### The ionisation energy, electron affinity and minimum direct gap of films with (100) faces that contain oxygen

For 6 films with (100) faces that contain oxygen, the table gives the ionisation energy, electron affinity and minimum direct gap as PBEsol calculations in VASP 6.6.1 yield them. A prior relaxation with LDA supplies the crystal structures for these calculations.

\begin{tabular}{lrrrrr}
\hline
crystal & crystal structure & film & ionisation energy (eV) & electron affinity (eV) & minimum direct gap (eV) \\
\hline
Hf3Sn2O10(100) & – & 9 Å, Sn at the surface & 5.4 & 4.89 & 0.779 \\
SiGeO4(100) & Pmn2\_1 & 6.9 Å & 6.8 & 5.57 & 1.272 \\
Hf3Ti2O10(100) & – & 9 Å, Ti at the surface & 5.8 & 4.28 & 1.534 \\
ZrSi3O8(100) & Cmmm & 8.9 Å & 6.7 & 4.77 & 1.979 \\
Zr2Hf3O10(100) & – & 9 Å, Zr at the surface & 5.0 & 1.96 & 3.027 \\
HfO2(100) & – & 9 Å, Hf at the surface & 5.0 & 1.76 & 3.270 \\
\hline
\end{tabular}

Hf3Sn2O10(100) has the smallest minimum direct gap of the set and HfO2(100) the largest, with 0.779 eV and 3.270 eV. The electron affinity and the minimum direct gap mostly move in opposite directions in this table. One exception involves SiGeO4(100) and Hf3Sn2O10(100). Although SiGeO4(100) has the larger electron affinity, with 5.57 eV against 4.89 eV, its minimum direct gap of 1.272 eV is larger than that of Hf3Sn2O10(100), 0.779 eV.